**Computed minimum direct gaps of crystals of three elements**

We calculated the minimum direct gaps of 16 crystals of three elements with HSE06@PBE, using GPAW, and the results are collected in the table. The structures used here were not relaxed with the same method. They had been relaxed earlier with PBE. The mean atomic mass comes straight from the formula and is not an outcome of the calculations.

| crystal | structure | mean atomic mass (u) | minimum direct gap (eV) |
|---|---|---|---|
| Cd2SnO4 | spinel | 58.22 | 1.534 |
| Hg3Cl2O2 | P2_1/c | 100.67 | 1.260 |
| NaBiO3 | R-3 | 55.99 | 2.521 |
| RuTeSe | Pmn2_1 | 102.55 | 1.513 |
| HfZnSb2 | R3m | 121.85 | 1.770 |
| Ba2ZrS4 | I4/mmm | 70.59 | 1.886 |
| Zn4TeSe3 | Cm | 78.25 | 1.661 |
| BeSO4 | I-4 | 17.51 | 9.012 |
| Ge2N2O | Imm2 | 37.85 | 4.112 |
| Al2SiO5 | P-1 | 20.26 | 7.409 |
| Ga3PO7 | R3m | 32.01 | 4.839 |
| ZnCd3Te4 | P3m1 | 114.13 | 1.318 |
| MgCdTe2 | P-4m2 | 97.98 | 2.097 |
| Mg2CdO3 | Cm | 34.84 | 2.751 |
| Al6As5P | Cm | 47.29 | 2.388 |
| SrCaF4 | P4/mmm | 33.95 | 8.905 |

As a rule, though not a strict one, the crystals with a larger minimum direct gap are those with a lower mean atomic mass. One exception is HfZnSb2 compared with Hg3Cl2O2. Although the minimum direct gap of HfZnSb2 is larger, at 1.770 eV against 1.260 eV, its mean atomic mass of 121.85 u is higher than the 100.67 u of Hg3Cl2O2. The mean minimum direct gap is 1.647 eV for the 4 crystals that contain tellurium and 4.032 eV for all the others.